Listed below are the volume per atom and formation energy of 10 crystals of space group Imm2, as calculated in SIESTA with PBEsol. Whereas the other quantities were calculated, the mean atomic mass is fixed by the chemical formula.

```
crystal,volume per atom (Å³),formation energy (eV/atom),mean atomic mass (u)
Na5LiS3,22.0,-1.2044,24
Co3NiRuSi10,13.2,-0.4773,41
Al3CoCu3,12.5,-0.2054,47
Co3PtRuSi10,13.7,-0.4716,50
ZrHfTi2NbN5,10.6,-1.9947,53
AlW2Mo2S8,17.4,-1.0148,65
BaZn2Si2,19.9,-0.2906,65
Be4CdTe4S,22.4,-0.3333,69
SrCaBi,34.9,-0.8473,112
RbSrBi,41.9,-0.5671,127
```

- The largest volume per atom in the table belongs to RbSrBi, at 41.9 Å³, while the smallest is that of ZrHfTi2NbN5, at 10.6 Å³.
- A tendency can be observed for the mean atomic mass to be higher in crystals whose volume per atom is larger, though not without exceptions.
- The tendency does not hold for Na5LiS3 and ZrHfTi2NbN5. The volume per atom is 22.0 Å³ for Na5LiS3 and 10.6 Å³ for ZrHfTi2NbN5, but the mean atomic mass of Na5LiS3, 24 u, is lower than the 53 u of ZrHfTi2NbN5.